**Calculated density of states near the Fermi level, distance to the site's neighbours and change in volume per atom for point defects in crystals that contain palladium**

In the following table, 15 point defects in crystals that contain palladium are compared by their density of states near the Fermi level, distance to the site's neighbours and change in volume per atom. These values come from calculations with PBEsol in Quantum ESPRESSO.

\begin{tabular}{lrrrrr}
\hline
crystal & crystal structure & defect & DOS within 0.4 eV of the Fermi level (states/eV per atom) & mean distance to neighbours (Å) & change in volume (\%) \\
\hline
Zr4Pd2O & Fd-3m & C-doped, cell of 28 atoms & 0.9 & 2.2815 & 0.4 \\
Co2PdPtSi2 & P-4m2 & 25\% Cu & 0.3 & 2.3636 & 1.5 \\
PdTeSe & P3m1 & 16.7\% P & 0.4 & 2.4426 & -1.7 \\
Co5Pd & P4/mmm & 5\% Cu & 1.0 & 2.4961 & 0.4 \\
Pd2Si & P-62m & 16.7\% Al & 0.3 & 2.5116 & 0.8 \\
MnNi6Pd & P4/mmm & 16.7\% Zn & 1.2 & 2.5130 & 2.5 \\
PdSb2 & Pa-3 & 12.5\% Ge & 0.4 & 2.6100 & -2.4 \\
PdPtSi2 & P2\_1/m & 25\% Ag & 0.3 & 2.6943 & 1.3 \\
In7Pd3 & Im-3m & Sn-doped, cell of 40 atoms & 0.2 & 2.7325 & 0.1 \\
NiPdSiGe & Pm & Pb-doped, cell of 32 atoms & 0.3 & 2.7358 & 2.4 \\
Ti2AuPd & Pmm2 & 25\% Ga & 1.1 & 2.7710 & -1.1 \\
AgAuPd2 & P2/m & Pt-doped, cell of 32 atoms & 0.6 & 2.8044 & 0.0 \\
MgPd5P & P4/mmm & Cd-doped, cell of 28 atoms & 0.3 & 2.8122 & 0.7 \\
TiZn2Pd & P4/mmm & 25\% In & 0.7 & 2.8794 & 6.3 \\
Hf2Pd & I4/mmm & 5.56\% Zr & 0.6 & 3.1166 & 0.2 \\
\hline
\end{tabular}

Comparing the change in volume per atom with the density of states near the Fermi level does not show a clear pattern in this table. The density of states near the Fermi level ranges from 0.2 states/eV per atom for Sn-doped In7Pd3 up to 1.2 states/eV per atom for MnNi6Pd with 16.7% Zn. The 4 crystals that contain silicon have a mean density of states near the Fermi level of 0.3 states/eV per atom, while the others have a mean density of states near the Fermi level of 0.7 states/eV per atom.